Below are the distance to the site's neighbours, maximum atomic spin moment, gap between filled and empty levels and substitution energy for 9 sulfur-doped crystals. I obtained every value from r2SCAN calculations run in the unnamed plane-wave code.

| crystal | crystal structure | defect | mean distance to neighbours (Å) | max. spin moment of an atom (μB) | gap between filled and empty levels (eV) | substitution energy (eV) |
|---|---|---|---|---|---|---|
| MgVO3 | Cmcm | S-doped, cell of 40 atoms | 2.0516 | 0.9 | 1.273 | 3.45 |
| BN | – | S-doped, sheet, cell of 32 atoms | 1.9047 | 0.0 | 0.916 | 4.94 |
| Ge3N4 | P31c | S-doped, cell of 28 atoms | 2.3439 | 0.1 | 0.450 | 2.72 |
| Ta2VO6 | P4_2/mnm | S-doped, cell of 36 atoms | 2.3127 | 2.3 | 0.353 | 4.69 |
| CaNi4O8 | R-3m | S-doped, cell of 26 atoms | 2.1907 | 1.7 | 0.097 | 1.17 |
| CaF2 | fluorite | S-doped, cell of 48 atoms | 2.6401 | 0.6 | 0.000 | 7.62 |
| Th2BrN2Cl | P2_1/m | S-doped, cell of 24 atoms | 3.5140 | 0.4 | 0.000 | 2.13 |
| AlIn5Sb2P4 | P3m1 | S-doped, cell of 36 atoms | 2.6227 | 0.2 | 0.000 | -0.69 |
| YBi2BrO4 | P4/mmm | S-doped, cell of 32 atoms | 3.6484 | 0.7 | 0.000 | 2.70 |

S-doped Ta2VO6 comes out with the largest maximum atomic spin moment in the table, 2.3 μB, while the smallest maximum atomic spin moment, 0.0 μB, belongs to S-doped BN. The values of substitution energy do not follow the maximum atomic spin moment in any obvious way. Averaged over the 4 crystals that contain oxygen, the maximum atomic spin moment is 1.4 μB. For the rest it is 0.3 μB. The defects are neutral, and their energies are for atoms exchanged with the pure elements.